For 8 crystals that contain arsenic, the table reports density of states near the Fermi level, mean nearest-neighbour distance and formation energy as obtained from calculations with PBEsol. These calculations were carried out in VASP. The mean atomic mass requires no calculation beyond the formula of each crystal.

```
crystal    structure  DOS within 0.2 eV of the Fermi level (states/eV per atom)  mean nearest-neighbour distance (Å)  formation energy (eV/atom)  mean atomic mass (u)
BaHgAs      P6_3/mmc                                                       0.54                                3.063                     -0.6955                137.61
SrCu2As2       P-3m1                                                       0.66                                2.523                     -0.4074                 72.91
ZrAs        wurtzite                                                       1.75                                2.606                     -0.3355                 83.07
CrFeAsP         P3m1                                                       0.64                                2.330                     -0.3340                 53.43
TaSiAs        P3_212                                                       0.44                                2.637                     -0.3223                 94.65
SrAg4BiAs        R3m                                                       0.18                                2.823                     -0.2568                114.71
Cd3AsP          Pmm2                                                       0.11                                2.676                      0.0374                 88.63
In4AsN3           Cm                                                       0.12                                2.228                      0.1115                 72.03
```

The data show a tendency for the formation energy and the density of states near the Fermi level to move in opposite directions. A crystal with a higher formation energy mostly has a lower density of states near the Fermi level. The trend does not hold for ZrAs relative to BaHgAs. The formation energy is higher for ZrAs (-0.3355 eV/atom) than for BaHgAs (-0.6955 eV/atom). The density of states near the Fermi level of ZrAs (1.75 states/eV per atom) is nonetheless higher than that of BaHgAs (0.54 states/eV per atom). Of the crystals listed, In4AsN3 has the highest formation energy, at 0.1115 eV/atom. The lowest formation energy belongs to BaHgAs, at -0.6955 eV/atom.